Using UPET with PET-OMat-S, we obtained the Debye temperature, Young's modulus, lattice parameter a and density of 17 crystals of space group Pmmm that contain ruthenium, listed below.

```
crystal      elastic Debye temperature (K)  Young's modulus (GPa)  a (Å)  density (g/cm³)
IrRuWMo                                407                    374   3.86            15.87
Ru3W                                   436                    369   2.75            14.03
CoRuWMo                                388                    272   3.76            13.04
Ta2Ni3Ru3                              413                    292   3.74            12.86
TaCoAgRu                               387                    266   3.60            12.73
NiRhRu2                                487                    351   2.66            11.46
NbCoRhRu                               471                    316   3.79            10.57
CoNiPdRu                               407                    225   3.51            10.52
MnPd2Ru                                343                    175   2.76            10.45
Al4NiIr2Ru                             469                    290   3.00            10.22
Al4NiPtIrRu                            406                    222   3.06            10.12
Fe2PdRu                                414                    214   2.67            10.09
Al4NiPt2Ru                             351                    169   3.11             9.97
NbCoNiRu                               474                    286   3.72             9.81
Al8Co3Ru5                              526                    254   2.96             7.23
Al4NiCu2Ru                             462                    175   3.05             6.30
Ti2TaRuO8                              568                    240   3.02             6.28
```

As a general tendency, the density is higher in crystals whose Young's modulus is higher. The trend does not hold for Al8Co3Ru5 and MnPd2Ru. Although Al8Co3Ru5 has the higher Young's modulus (254 GPa versus 175 GPa), its density of 7.23 g/cm³ is lower than the 10.45 g/cm³ of MnPd2Ru.

We see the same departure for NbCoNiRu compared with CoNiPdRu. The Young's modulus is higher for NbCoNiRu (286 GPa against 225 GPa), yet the density is lower for NbCoNiRu (9.81 g/cm³ against 10.52 g/cm³). For the 3 crystals that contain tungsten, the Young's modulus averages 338 GPa. The other crystals average 248 GPa.

Not all of these crystals are known to be makeable, since calculations of this kind cannot show that, and some exist only on paper.